# Calculated mean nearest-neighbour distance, density, formation energy and density of states near the Fermi level of crystals of three elements

I calculated the mean nearest-neighbour distance, density, formation energy and density of states near the Fermi level of 7 crystals of three elements with PBEsol, using Quantum ESPRESSO 7.5, and put the results in the table below.

| crystal | structure | mean nearest-neighbour distance (Å) | density (g/cm³) | formation energy (eV/atom) | DOS within 0.2 eV of the Fermi level (states/eV per atom) |
|---|---|---|---|---|---|
| CrP2O6 | P-31m | 1.758 | 4.317 | -1.92 | 0.3 |
| Zr2TaSi2 | P4/mbm | 2.575 | 8.099 | -0.91 | 0.4 |
| HfTi3Si4 | Pmmm | 2.628 | 6.067 | -0.58 | 0.6 |
| NbAlC2 | P4/mmm | 2.179 | 5.749 | -0.08 | 0.2 |
| Ti5C2N3 | C2/m | 2.105 | 5.326 | -1.58 | 0.3 |
| WSi3C4 | P3m1 | 1.901 | 6.005 | 0.03 | 0.2 |
| In4NiAg | I422 | 2.791 | 8.754 | -0.06 | 0.5 |

The 3 crystals that contain carbon have a mean density of states near the Fermi level of 0.2 states/eV per atom, the others one of 0.5 states/eV per atom. As a rough trend, the entries with a higher density of states near the Fermi level also have a larger mean nearest-neighbour distance. One case that doesn't fit is CrP2O6 compared with NbAlC2. The density of states near the Fermi level of CrP2O6 is 0.3 states/eV per atom and that of NbAlC2 is 0.2 states/eV per atom, but the mean nearest-neighbour distance of CrP2O6 (1.758 Å) is smaller than the 2.179 Å of NbAlC2.